For 20 crystals of space group Pm that contain nitrogen, we calculated the Young's modulus and transverse speed of sound with PET-OMAD-S as implemented in UPET.

| crystal | Young's modulus (GPa) | transverse speed of sound (km/s) |
|---|---|---|
| Al3InN4 | 237.9 | 4.553 |
| Al2In3AsPN3 | 91.9 | 2.619 |
| AlGaInB5N8 | 277.6 | 4.732 |
| Ta2NbCN2 | 402.7 | 3.658 |
| HfSi3Ge2N8 | 177.2 | 3.607 |
| Si3Ge2SnN8 | 194.0 | 4.064 |
| GaAl3N4 | 276.2 | 5.229 |
| ZrHfCN | 374.7 | 3.867 |
| AlGa4In3N8 | 194.8 | 3.482 |
| Ta2VCN2 | 385.5 | 3.601 |
| NbZn2BiN4 | 142.3 | 2.637 |
| Sc4AlGa3N8 | 117.8 | 3.148 |
| Y2Al3Ga3N8 | 253.7 | 4.527 |
| Al5GaN6 | 281.6 | 5.464 |
| ZnGa2SnN4 | 204.0 | 3.536 |
| SrCa3Br2N2 | 88.1 | 3.008 |
| Hf2Si3GeN8 | 157.4 | 3.126 |
| AlIn3N4 | 164.7 | 3.162 |
| Al2In3AsP2N2 | 96.5 | 2.753 |
| HfSi3GeSnN8 | 130.5 | 3.006 |

Ta2NbCN2 shows the highest Young's modulus, 402.7 GPa. At the other end, SrCa3Br2N2 has the lowest Young's modulus, 88.1 GPa. Crystals with a higher transverse speed of sound tend to have a higher Young's modulus as well. Al3InN4 and Ta2VCN2 run against this tendency. Al3InN4 has the higher transverse speed of sound of the two (4.553 km/s against 3.601 km/s), yet its Young's modulus is lower (237.9 GPa against 385.5 GPa). A similar transverse speed of sound does not guarantee a similar Young's modulus. Ta2VCN2 and ZnGa2SnN4 have a transverse speed of sound of 3.601 km/s and 3.536 km/s but a Young's modulus of 385.5 GPa and 204.0 GPa. A mean Young's modulus of 387.6 GPa is found for the 3 crystals that contain carbon, while the other crystals average 181.5 GPa.